# Defect formation energy, outward shift of the neighbours and density of states near the Fermi level across point defects in crystals that contain tin

Listed are 6 point defects in crystals that contain tin with their defect formation energy, outward shift of the neighbours and density of states near the Fermi level, as calculated with r2SCAN in VASP.

\begin{tabular}{lrrrrr}
\hline
crystal & crystal structure & defect & defect formation energy (eV) & mean outward shift of neighbours (Å) & DOS within 0.4 eV of the Fermi level (states/eV per atom) \\
\hline
Si4SnC & Imm2 & Si-on-C antisite, cell of 30 atoms & -1.63 & 0.325 & 0.10 \\
Si3Sn & C2/m & Sn-on-Si antisite (site 2 of 3), cell of 32 atoms & -0.47 & 0.155 & 0.14 \\
Hf2SnC & P6\_3/mmc & Hf-on-Sn antisite, cell of 32 atoms & 1.59 & 0.012 & 0.40 \\
YAuSn & P6\_3mc & Y-on-Au antisite, cell of 36 atoms & 2.56 & -0.043 & 0.28 \\
SrSnP & P4/nmm & P vacancy, cell of 23 atoms & 1.33 & -0.168 & 0.24 \\
Sn & diamond & Sn vacancy, cell of 31 atoms & 2.39 & -0.539 & 0.30 \\
\hline
\end{tabular}

The highest density of states near the Fermi level is found for the Hf-on-Sn antisite in Hf2SnC and the lowest density of states near the Fermi level for the Si-on-C antisite in Si4SnC, at 0.40 states/eV per atom and 0.10 states/eV per atom. Crystals with a higher defect formation energy mostly have a higher density of states near the Fermi level. The Y-on-Au antisite in YAuSn departs from this. Its defect formation energy is higher than that of the Hf-on-Sn antisite in Hf2SnC (2.56 eV against 1.59 eV), yet its density of states near the Fermi level is lower (0.28 states/eV per atom against 0.40 states/eV per atom). All defects are neutral. Their energies refer to exchange of atoms with the pure elements.